Crystals of space group P-6m2: densities

For this exercise, 14 crystals of space group P-6m2 were calculated with PBE in VASP 6.6.1, and the table gives their densities. The mean atomic mass is not a result of the calculations. It follows directly from the chemical formula.

| crystal | density (g/cm³) | mean atomic mass (u) |
|---|---|---|
| Li3H2 | 0.77 | 4.6 |
| Si3Cl2 | 2.27 | 31.0 |
| Na4Au | 2.45 | 57.8 |
| Si3Sn | 4.28 | 50.7 |
| Sc2As3Se3 | 4.56 | 68.9 |
| GaAgI3 | 4.81 | 111.7 |
| Mo2Se2S | 5.09 | 76.4 |
| Cd2Se3 | 5.12 | 92.3 |
| Ti2SeS | 5.35 | 51.7 |
| ZrNbSe3 | 5.53 | 84.2 |
| ScSn3Se | 6.00 | 96.0 |
| Cd2SnO3 | 6.57 | 65.3 |
| Y2Ta2F | 8.07 | 111.7 |
| IrWGe4 | 10.15 | 111.1 |

On the whole, a higher mean atomic mass goes with a higher density in this table. Check GaAgI3 and Cd2SnO3 for yourself. GaAgI3 has the higher mean atomic mass (111.7 u, against 65.3 u for Cd2SnO3), yet its density (4.81 g/cm³) is lower than that of Cd2SnO3 (6.57 g/cm³). The volume per atom of GaAgI3 is 38.54 Å³, compared with 16.50 Å³ for Cd2SnO3. This difference outweighs the heavier atoms of GaAgI3, and it explains why GaAgI3 is the less dense crystal.